# Calculated density of states near the Fermi level and work function of films with (0001) faces

For 7 films with (0001) faces, the density of states near the Fermi level and work function were calculated with PBEsol using PySCF, and the results are given in the table. Prior to these calculations, the structures were relaxed with PBE.

| crystal | crystal structure | film | DOS within 0.2 eV of the Fermi level (states/eV per atom) | work function (eV) |
|---|---|---|---|---|
| NiIr2(0001) | – | 13 Å, Ir at the surface | 1.4 | 5.8 |
| Ru(0001) | hcp | 8.6 Å | 1.2 | 5.3 |
| NiPdIr(0001) | – | 13 Å, Pd at the surface | 1.4 | 5.2 |
| GaInP2(0001) | – | 13 Å, In at the surface | 0.5 | 4.9 |
| TaSi2(0001) | P6_222 | 11.0 Å | 0.7 | 4.5 |
| W3Mo(0001) | R-3m | 3.7 Å | 1.0 | 4.1 |
| LiAg2(0001) | P-3m1 | 20.5 Å | 0.3 | 4.1 |

In most cases, the density of states near the Fermi level is higher where the work function is larger. Counter to the trend, GaInP2(0001) shows a density of states near the Fermi level of 0.5 states/eV per atom, which is lower than the 1.0 states/eV per atom found for W3Mo(0001), even though GaInP2(0001) has the larger work function (4.9 eV against 4.1 eV).